Calculations with PBE in CP2K 2026.2 supply the effective electron mass and minimum direct gap of 7 crystals of four elements, which the following table sets side by side. The atomic positions and cell shapes are relaxed beforehand with PBEsol.

```
crystal	structure	electron mass (mₑ)	minimum direct gap (eV)
LiCd5O3F5	R3m	0.263	0.94
KLiBi2O6	R3	0.884	0.34
MgIn4CdO8	F-43m	0.201	1.48
TiSnPb2O6	I4/m	0.353	2.20
CsLiH2O2	Pm	0.510	3.06
TaNb2PO10	P4mm	0.373	0.40
Hf2CoCuGe2	R3m	0.481	0.97
```

The effective electron mass and the minimum direct gap show no clear relation in this table. KLiBi2O6 has the largest effective electron mass in the table, 0.884 mₑ, while MgIn4CdO8 has the smallest, 0.201 mₑ.